### Crystals that contain silver: formation energy, density and mean nearest-neighbour distance

For 9 crystals that contain silver, the formation energy, density and mean nearest-neighbour distance were calculated with PBE+D3, using CP2K, and are given below.

| crystal | structure | formation energy (eV/atom) | density (g/cm³) | mean nearest-neighbour distance (Å) |
|---|---|---|---|---|
| CuAg2Sb | Pmn2_1 | 0.0354 | 9.19 | 2.86 |
| La2Cu2Ag | P4/mbm | -0.2275 | 7.33 | 2.82 |
| Ag2IBr | Imma | -0.4515 | 6.66 | 2.91 |
| Ag2IBr | Imm2 | -0.4496 | 6.65 | 2.90 |
| Li2Ag2Sn2Sb3As | Fmm2 | -0.1239 | 5.69 | 2.69 |
| Li2Ag2Sn2SbAs3 | Fmm2 | -0.1602 | 5.61 | 2.65 |
| Li2AgBr3 | C2/m | -1.3333 | 4.55 | 2.75 |
| Ca2AgGe | P4/mmm | -0.5370 | 4.50 | 3.15 |
| Na2CuAgI4 | P-42m | -0.8570 | 4.11 | 2.76 |

The mean nearest-neighbour distance ranged from 2.65 Å for Li2Ag2Sn2SbAs3 to 3.15 Å for Ca2AgGe. Within this table, no clear connection was found between the mean nearest-neighbour distance of a crystal and its formation energy.